Survey of crystals of space group Imm2 that contain phosphorus: band gap and volume per atom

For 18 crystals of space group Imm2 that contain phosphorus, the band gap and volume per atom were calculated with PBEsol, using VASP. The table collects the results.

| crystal | band gap (eV) | volume per atom (Å³) |
|---|---|---|
| Ga3Bi2P | 0.000 | 27.2 |
| Al2Ga3Sb4P | 0.263 | 27.0 |
| NbAs2PI2 | 0.000 | 26.4 |
| Ga4InSb3P2 | 0.000 | 26.0 |
| Al4GaSb3P2 | 0.560 | 25.4 |
| Ga3In2As3P2 | 0.269 | 23.7 |
| AlGaSbP3 | 0.000 | 23.1 |
| Al2GaIn2P5 | 1.415 | 22.2 |
| Sc2Al2GaP5 | 1.063 | 22.2 |
| AlGa2InAsP3 | 0.806 | 22.1 |
| Al4GaAs3P2 | 1.299 | 21.8 |
| Ga5As2P3 | 1.141 | 21.1 |
| Al5AsP4 | 1.286 | 20.9 |
| AlSb2P3 | 0.000 | 19.8 |
| Ga3AsPN | 0.000 | 17.6 |
| Al4B4SbAsP6 | 0.000 | 16.8 |
| TaNbAsP | 0.000 | 16.3 |
| B5As2P3 | 0.951 | 12.4 |

In this table, the volume per atom and the band gap show no clear relation. The largest volume per atom belongs to Ga3Bi2P (27.2 Å³), the smallest volume per atom to B5As2P3 (12.4 Å³).